# Computed effective electron mass, minimum direct gap and effective hole mass for crystals that contain nitrogen

For 9 crystals that contain nitrogen, the effective electron mass, minimum direct gap and effective hole mass come from calculations with PW91 in GPAW. The table collects them. The crystal structures were relaxed beforehand with another method, PBE.

| crystal | electron mass (mₑ) | minimum direct gap (eV) | hole mass (mₑ) |
|---|---|---|---|
| Sc5InN6 (P2/m) | 0.29 | 0.6 | 0.45 |
| Al5Ga2BN8 (P3m1) | 0.31 | 3.0 | 0.72 |
| SiGe5N8 (R-3m) | 0.32 | 2.1 | 0.78 |
| Sc5AlIn2N8 (P3m1) | 0.32 | 1.5 | 0.97 |
| Sc5In3N8 (Pmm2) | 0.35 | 1.0 | 0.68 |
| AlInB2N4 (P3m1) | 0.38 | 0.6 | 0.61 |
| Li16Sb2N8O (R-3) | 0.43 | 2.4 | 0.83 |
| CaCN2 (R-3m) | 0.62 | 4.4 | 0.88 |
| Li16Nb2N8O (R-3) | 1.05 | 3.6 | 2.92 |

- The mean minimum direct gap is 0.9 eV for the 4 crystals that contain indium, and 3.1 eV for the others.
- As a tendency, the effective hole mass is larger in crystals whose minimum direct gap is larger.
- An exception to the trend: Al5Ga2BN8 has a larger minimum direct gap than Sc5AlIn2N8 (3.0 eV against 1.5 eV), but a smaller effective hole mass (0.72 mₑ against 0.97 mₑ).